Formation energy, lattice parameter a and density for a set of crystals of space group P2/m that contain tellurium: calculated values

The table below lists the formation energy, lattice parameter a and density of 7 crystals of space group P2/m that contain tellurium, calculated with rev-vdW-DF2 in VASP 6.6.1. The mean atomic mass is obtained from the composition and does not depend on the calculations.

```
crystal     formation energy (eV/atom)  a (Å)  density (g/cm³)  mean atomic mass (u)
ZrHfTi2Te8                      −0.779   6.68             6.82                   116
Zr2TiMoTe8                      −0.616   6.56             6.81                   112
NbSnTe2Se2                      −0.395   6.27             6.26                   104
VCrTe4                          −0.212   6.20             6.73                   102
TaPtTe4                         −0.212   6.03             9.02                   148
NbPtTe4                         −0.255   5.94             8.22                   133
VPtTe4                          −0.276   5.82             8.11                   126
```

At the two ends of the range in lattice parameter a are VPtTe4, with 5.82 Å, and ZrHfTi2Te8, with 6.68 Å. Across the table, the lattice parameter a tends to decrease as the formation energy increases, though not in every case. The tendency does not hold for VCrTe4 and VPtTe4: with −0.212 eV/atom the formation energy of VCrTe4 is higher than the −0.276 eV/atom of VPtTe4, while the lattice parameter a of VCrTe4, 6.20 Å, is larger than that of VPtTe4, 5.82 Å.